For 9 crystals that contain oxygen, we collect here the band gap and effective hole mass as obtained from PBE calculations carried out in SIESTA 5.4.2. The structures used here had previously been relaxed with PBEsol.

| crystal | structure | band gap (eV) | hole mass (mₑ) |
|---|---|---|---|
| KLaZr2O6 | Amm2 | 3.19 | 1.39 |
| Sc2FeBiO6 | R3 | 0.88 | 2.64 |
| LaSc2BiO6 | P-3m1 | 1.46 | 1.58 |
| TiSnPb2O6 | P2_1/c | 1.55 | 0.71 |
| KHf2BiO6 | I-42m | 2.32 | 1.50 |
| LaYTa2O8 | P2 | 3.91 | 2.09 |
| HfSi2GeO8 | Pm | 1.84 | 1.64 |
| ScAl2InO6 | P-3m1 | 2.98 | 1.55 |
| Ta2O5 | Pmmn | 2.07 | 2.12 |

The effective hole mass ranges from 0.71 mₑ for TiSnPb2O6 to 2.64 mₑ for Sc2FeBiO6. Knowing the effective hole mass of a crystal in this set says little about its band gap. Consider LaSc2BiO6 and ScAl2InO6: their effective hole masses nearly coincide (1.58 mₑ and 1.55 mₑ), whereas the band gap is 1.46 eV for the former and 2.98 eV for the latter.